Calculated surface energy, work function and density of states near the Fermi level of films with (0001) faces

Each row of the table is one of 13 films with (0001) faces. The columns give the surface energy, work function and density of states near the Fermi level. These are results of PBE calculations in Quantum ESPRESSO.

```
crystal       crystal structure    film  surface energy (J/m²)  work function (eV)  DOS within 0.2 eV of the Fermi level (states/eV per atom)
Li5Sn2(0001)               R-3m  13.2 Å                    0.7               3.425                                                      0.478
NbC(0001)              P6_3/mmc   4.4 Å                    1.9               3.511                                                      0.487
Pb(0001)                    hcp  11.7 Å                    0.2               3.814                                                      0.604
TiW4(0001)                 R-3m   4.6 Å                    3.3               3.828                                                      1.334
NbSi2(0001)              P6_222  11.0 Å                    2.3               4.074                                                      0.782
NbGe2(0001)              P6_222   9.1 Å                    1.7               4.218                                                      0.871
Cu3Sn(0001)            P6_3/mmc   6.5 Å                    0.9               4.514                                                      0.412
Ag(0001)                    hcp   4.8 Å                    0.7               4.541                                                      0.303
Ag2Au(0001)           CdI2 type  14.5 Å                    0.8               4.579                                                      0.296
ZnPd3(0001)            P6_3/mmc   4.5 Å                    1.2               4.924                                                      1.013
NbCo3(0001)            P6_3/mmc   8.3 Å                    2.7               5.001                                                      1.732
Ni(0001)                    hcp   8.2 Å                    1.9               5.075                                                      2.057
RhRu2(0001)           CdI2 type  13.2 Å                    2.9               5.222                                                      1.395
```

The density of states near the Fermi level and the surface energy tend to rise together. There may be exceptions. Compare Pb(0001) with Cu3Sn(0001). Pb(0001) has a density of states near the Fermi level of 0.604 states/eV per atom, Cu3Sn(0001) one of 0.412 states/eV per atom. Still, Pb(0001) has a lower surface energy, with 0.2 J/m² against 0.9 J/m².